# Calculated minimum optical phonon frequency, elastic constant C11, mean nearest-neighbour distance and formation energy of crystals that contain copper

Listed here are 12 crystals that contain copper together with their minimum optical phonon frequency, elastic constant C11, mean nearest-neighbour distance and formation energy, which were computed with SevenNet-l3i5 using SevenNet.

| crystal | min. optical phonon at Γ (cm⁻¹) | C11 (GPa) | mean nearest-neighbour distance (Å) | formation energy (eV/atom) |
|---|---|---|---|---|
| InCuF4 (R-3m) | -83.6 | 112 | 2.22 | -1.909 |
| Cu3Ag2 (R-3m) | 44.7 | 173 | 2.61 | 0.090 |
| GaInCu2O4 (P-3m1) | 46.8 | 176 | 1.92 | -1.196 |
| Al3NiCuPt (P4mm) | 59.1 | 127 | 2.57 | -0.625 |
| CoNiCuIr (P3m1) | 60.8 | 331 | 2.48 | 0.064 |
| Al4NiCu (P4/mmm) | 62.7 | 199 | 2.47 | -0.255 |
| Cu6PtRh (P-6m2) | 66.7 | 232 | 2.60 | -0.061 |
| Sc2CuSiN4 (P-6m2) | 92.9 | 157 | 1.93 | -0.761 |
| ZnCdCu2O4 (P4/mmm) | 95.0 | 199 | 2.19 | -0.684 |
| Al4CuAg (P4/mmm) | 102.0 | 138 | 2.54 | 0.039 |
| AlGaCu (half-Heusler) | 160.5 | 116 | 2.51 | -0.168 |
| CoCu3 (Fm-3m) | 168.3 | 139 | 2.46 | 0.148 |

At one end of the range stands CoNiCuIr, whose elastic constant C11 of 331 GPa is the highest in the table, and at the other end InCuF4, with 112 GPa. No evident connection between the elastic constant C11 and the formation energy emerges from these data. Although the elastic constant C11 of Cu3Ag2 (173 GPa) is almost equal to that of GaInCu2O4 (176 GPa), their formation energies differ markedly, at 0.090 eV/atom and -1.196 eV/atom. Averaged over the 3 entries that contain nickel, the elastic constant C11 is 219 GPa, compared with 160 GPa for the rest. The phonon frequencies are listed with imaginary values written as negative numbers, so any negative entry shows that the structure is unstable in this form.